## Surface energy, mean nearest-neighbour distance and band gap across films that contain fluorine

This page collects the calculated surface energy, mean nearest-neighbour distance and band gap of 9 films that contain fluorine, obtained with PBE in GPAW.

| crystal | crystal structure | film | surface energy (J/m²) | mean nearest-neighbour distance (Å) | band gap (eV) |
|---|---|---|---|---|---|
| CdF2(111) | fluorite | 15.9 Å | 0.3 | 2.3703 | 3.02 |
| CsRbClF(110) | P4mm | 6.3 Å | 0.1 | 2.8246 | 4.64 |
| Cs4NF(010) | C2/m | 4.5 Å | 0.1 | 2.7314 | 0.00 |
| HfNF(100) | Pmn2_1 | 5.0 Å | 1.8 | 1.9961 | 2.18 |
| K2PtF6(10-10) | P-3m1 | 10.2 Å | 0.2 | 2.1469 | 2.52 |
| BaSrF4(100) | Pmn2_1 | 6.0 Å | 0.5 | 2.4373 | 5.87 |
| BaZnPF(100) | P4/nmm | 4.2 Å | 0.6 | 2.4775 | 1.22 |
| VF2(001) | rutile | 4.9 Å | 1.0 | 2.0277 | 0.00 |
| SrF2(311) | fluorite | 10.6 Å | 0.8 | 2.3930 | 5.36 |

HfNF(100) and VF2(001) have nearly the same mean nearest-neighbour distance (1.9961 Å and 2.0277 Å) but clearly different surface energy: 1.8 J/m² against 1.0 J/m². On the whole, the surface energy is lower where the mean nearest-neighbour distance is larger. Compare BaZnPF(100) and K2PtF6(10-10): the mean nearest-neighbour distance of BaZnPF(100) is larger (2.4775 Å against 2.1469 Å), but its surface energy is higher (0.6 J/m² against 0.2 J/m²).